Crystals of two elements: degree of spin polarisation near the Fermi level, volume per atom and density

Calculated values (LDA, GPAW) of the degree of spin polarisation near the Fermi level, volume per atom and density are listed for 7 crystals of two elements.

| crystal | degree of spin polarisation (%) | volume per atom (Å³) | density (g/cm³) |
|---|---|---|---|
| CoAg (WC type) | 76 | 13.27 | 10.435 |
| Mn3Ge (Cu3Au type) | 63 | 11.27 | 8.748 |
| Cu2Cl3 (R-3c) | 29 | 16.92 | 4.583 |
| MnBi (NiAs type) | 23 | 20.36 | 10.765 |
| FeW3 (R-3m) | 23 | 14.29 | 17.642 |
| AlFe3 (Cu3Au type) | 4 | 11.14 | 7.252 |
| Al2Co (P-3m1) | 0 | 12.99 | 4.811 |

Of all entries, CoAg has the highest degree of spin polarisation near the Fermi level and Al2Co the lowest: 76 % and 0 %. Sorting by degree of spin polarisation near the Fermi level gives no clear order in the density.